### Formation energy, mean nearest-neighbour distance and density in crystals that contain indium

I calculated the formation energy, mean nearest-neighbour distance and density of 12 crystals that contain indium with PBEsol, using GPAW, and the table lists the results. The mean atomic mass in the table is not a result of the calculations. It follows directly from the formula.

| crystal | formation energy (eV/atom) | mean atomic mass (u) | mean nearest-neighbour distance (Å) | density (g/cm³) |
|---|---|---|---|---|
| Nb6InCd (Pm-3) | 0.0678 | 98.08 | 2.687 | 9.1 |
| In5Ag2Sn (P4mm) | -0.0032 | 113.57 | 3.033 | 8.3 |
| In2Cu (C2/m) | 0.0862 | 97.73 | 2.689 | 8.2 |
| TaInSe4 (Cmmm) | -0.4388 | 101.94 | 2.567 | 6.7 |
| InGeSbTe4 (I-4m2) | -0.0595 | 117.09 | 2.946 | 6.5 |
| Ga3In5Te8 (C2) | -0.2273 | 112.75 | 2.808 | 6.4 |
| GaInCu2O4 (P-3m1) | -1.2194 | 46.95 | 1.909 | 6.3 |
| In5CuSe8 (F-43m) | -0.4671 | 90.67 | 2.579 | 6.0 |
| InSi (I-4m2) | 0.3498 | 71.45 | 2.753 | 5.8 |
| GaIn4Sb3As2 (Cm) | -0.1301 | 104.41 | 2.624 | 5.7 |
| Ga3InAs4 (Cm) | -0.2602 | 77.96 | 2.482 | 5.3 |
| AlInP2 (P3m1) | -0.3727 | 50.94 | 2.427 | 3.7 |

The largest mean nearest-neighbour distance in the table belongs to In5Ag2Sn (3.033 Å), the smallest to GaInCu2O4 (1.909 Å). I see a general tendency for the mean atomic mass to be higher in crystals whose mean nearest-neighbour distance is larger. InSi has a larger mean nearest-neighbour distance than TaInSe4 (2.753 Å against 2.567 Å), yet its mean atomic mass is lower: 71.45 u against 101.94 u.